Crystals of space group Cm compared by effective hole mass, mean nearest-neighbour distance and minimum optical phonon frequency

For 10 crystals of space group Cm, the effective hole mass, mean nearest-neighbour distance and minimum optical phonon frequency shown below come from calculations with PBEsol, run in VASP.

```json
[
  {"crystal": "MgZn3Se4", "hole mass (mₑ)": 0.32, "mean nearest-neighbour distance (Å)": 2.456, "min. optical phonon at Γ (cm⁻¹)": 48},
  {"crystal": "Al4SbAs2P", "hole mass (mₑ)": 0.24, "mean nearest-neighbour distance (Å)": 2.439, "min. optical phonon at Γ (cm⁻¹)": 59},
  {"crystal": "Zn2Cd3Se2S3", "hole mass (mₑ)": 0.25, "mean nearest-neighbour distance (Å)": 2.429, "min. optical phonon at Γ (cm⁻¹)": 40},
  {"crystal": "Al5As4P", "hole mass (mₑ)": 0.26, "mean nearest-neighbour distance (Å)": 2.425, "min. optical phonon at Γ (cm⁻¹)": 83},
  {"crystal": "MgZnCd2S4", "hole mass (mₑ)": 0.46, "mean nearest-neighbour distance (Å)": 2.405, "min. optical phonon at Γ (cm⁻¹)": 48},
  {"crystal": "Al5InP6", "hole mass (mₑ)": 0.32, "mean nearest-neighbour distance (Å)": 2.376, "min. optical phonon at Γ (cm⁻¹)": 81},
  {"crystal": "Al3Ga2AsP4", "hole mass (mₑ)": 0.27, "mean nearest-neighbour distance (Å)": 2.371, "min. optical phonon at Γ (cm⁻¹)": 86},
  {"crystal": "Ga4InP5", "hole mass (mₑ)": 0.21, "mean nearest-neighbour distance (Å)": 2.369, "min. optical phonon at Γ (cm⁻¹)": 65},
  {"crystal": "Si3SnC4", "hole mass (mₑ)": 0.67, "mean nearest-neighbour distance (Å)": 1.916, "min. optical phonon at Γ (cm⁻¹)": 152},
  {"crystal": "ScAlO3", "hole mass (mₑ)": 3.25, "mean nearest-neighbour distance (Å)": 1.866, "min. optical phonon at Γ (cm⁻¹)": 143}
]
```

Looking at minimum optical phonon frequency alone, Si3SnC4 leads with 152 cm⁻¹, and Zn2Cd3Se2S3 trails with 40 cm⁻¹. As a rule, the mean nearest-neighbour distance falls as the minimum optical phonon frequency rises in this table. Al5As4P and Ga4InP5 go against this tendency. Al5As4P has the higher minimum optical phonon frequency (83 cm⁻¹ against 65 cm⁻¹), yet its mean nearest-neighbour distance is larger than that of Ga4InP5: 2.425 Å compared with 2.369 Å. Among the 3 crystals that contain zinc, the mean minimum optical phonon frequency is 45 cm⁻¹. For all the others it is 96 cm⁻¹.